Point defects in crystals that contain antimony, calculated distance to the site's neighbours and change in volume per atom

Each row gives distance to the site's neighbours and change in volume per atom for one of 11 point defects in crystals that contain antimony. The numbers were calculated with LDA, using CP2K.

```
crystal     crystal structure                      defect  mean distance to neighbours (Å)  change in volume (%)
GaSb                 wurtzite                    5.56% Ge                           2.6698                 0.979
Al5GaSb2P4                 Cm                      20% Mg                           2.6371                 1.146
Sb                       R-3m  Al-doped, cell of 32 atoms                           2.9699                -1.168
Ga6SbAs5                 P3m1  Si-doped, cell of 36 atoms                           2.4186                 0.245
Mo3Sb7                  Im-3m                    7.14% As                           2.7091                -1.497
Al7Sb6As                  R3m                    14.3% Zn                           2.6161                -0.876
AlInSbAs                 P3m1                      25% Te                           2.8470                 3.913
In3SbAsP                   Pm   S-doped, cell of 24 atoms                           2.6318                 0.242
CsSbO3       cubic perovskite                      25% Sn                           2.1158                -0.095
In6SbAs4P                  R3  Si-doped, cell of 24 atoms                           2.5439                -0.613
AlGa3Sb4                 P3m1                      25% Sn                           2.6250                -0.302
```

The change in volume per atom ranges from -1.497 % for Mo3Sb7 with 7.14% As to 3.913 % for AlInSbAs with 25% Te. Knowing the distance to the site's neighbours tells little about the change in volume per atom here. The mean change in volume per atom is 1.181 % for the 3 crystals that contain indium. It is -0.196 % for all other entries.